### Electron affinity and band gap of films that contain lithium

This covers 6 films that contain lithium. For each one the table gives electron affinity and band gap, calculated with LDA in Quantum ESPRESSO 7.5. The structures were relaxed first, with PBE. These calculations used them as they were.

\begin{tabular}{lrrrr}
\hline
crystal & crystal structure & film & electron affinity (eV) & band gap (eV) \\
\hline
LiCl(10-10) & wurtzite & 3.4 Å & 1.9 & 5.89 \\
Li2CO3(001) & C2/c & 5.8 Å & 1.3 & 5.03 \\
LiNbO3(11-20) & R3c & 10.4 Å & 3.9 & 3.09 \\
Li4SeS(11-20) & R-3m & 6.2 Å & 2.6 & 2.81 \\
LiBeAs(100) & P4/nmm & 11.3 Å & 3.2 & 1.18 \\
LiBC5(010) & – & 12 Å, C at the surface & 5.2 & 0.21 \\
\hline
\end{tabular}

For band gap, LiCl(10-10) is at the top with 5.89 eV. LiBC5(010) is at the bottom with 0.21 eV. If you sort by electron affinity, the band gap mostly drops as you go. A larger electron affinity tends to mean a smaller band gap. It doesn't hold for every pair. LiCl(10-10) has an electron affinity of 1.9 eV and Li2CO3(001) one of 1.3 eV. Still, the band gap of LiCl(10-10) (5.89 eV) is larger than that of Li2CO3(001) (5.03 eV).